**Formation energy, net spin moment per atom, density of states near the Fermi level and Fermi velocity of crystals that contain titanium**

For 6 crystals that contain titanium, we calculated the formation energy, net spin moment per atom, density of states near the Fermi level and Fermi velocity with PBE, using VASP. The results are collected in the table below.

| crystal | structure | formation energy (eV/atom) | net moment per atom (μB) | DOS within 0.2 eV of the Fermi level (states/eV per atom) | mean Fermi velocity (×10⁵ m/s) |
|---|---|---|---|---|---|
| CsTiSeO | Pmm2 | -1.53 | 0.25 | 0.46 | 1.804 |
| TiNiCuW | F-43m | 0.15 | 0.14 | 1.31 | 2.072 |
| TiCo3 | I4/mmm | -0.20 | 0.76 | 1.26 | 2.202 |
| TiCoGe2 | P4/mmm | -0.25 | 0.02 | 0.71 | 2.770 |
| TiMnBiAs | P3m1 | -0.23 | 0.88 | 0.74 | 3.173 |
| TiW | P4/mmm | 0.15 | 0.18 | 1.18 | 3.899 |

In most cases, the crystal with the higher density of states near the Fermi level also has the higher formation energy. Compare TiCo3 and TiW: TiCo3 has a higher density of states near the Fermi level, 1.26 states/eV per atom against 1.18 states/eV per atom, and still its formation energy of -0.20 eV/atom is lower than the 0.15 eV/atom of TiW.